### Elemental crystals: elastic constant C11, density and volume per atom

The table gives calculated values of the elastic constant C11, density and volume per atom for 19 elemental crystals. The calculations were done in VASP 6.6.1 with PBE+rVV10L.

```
crystal  structure  C11 (GPa)  density (g/cm³)  volume per atom (Å³)
Co             fcc     306.00            9.087                10.769
Pt             fcc     322.88           20.960                15.455
Rh             fcc     431.19           12.307                13.885
Fe             fcc     348.38            8.884                10.438
Ag             bcc      92.51           10.198                17.564
Sn             fcc      50.85            7.165                27.511
Pd             fcc     217.00           11.738                15.055
Ta             bcc     272.35           16.563                18.141
As           Pm-3m     189.10            6.176                20.144
Te          P3_221      43.97            6.333                33.457
Se          P3_221      25.06            5.067                25.879
Au             fcc     167.46           18.515                17.665
Ru             fcc     492.08           12.247                13.704
Ge           Pm-3m     155.18            6.071                19.865
Ni             fcc     285.72            9.074                10.741
Cu             fcc     183.65            8.934                11.811
Ag             fcc     123.58           10.307                17.378
Bi           Pm-3m     128.74           10.050                34.529
Ge             fcc      61.77            6.165                19.564
```

The elastic constant C11 ranges from 25.06 GPa for Se up to 492.08 GPa for Ru. The elastic constant C11 and the volume per atom tend to move in opposite directions, so a higher elastic constant C11 usually comes with a smaller volume per atom. As departs from this tendency: its elastic constant C11 is higher than that of Ag (bcc) (189.10 GPa against 92.51 GPa), yet its volume per atom is larger (20.144 Å³ against 17.564 Å³).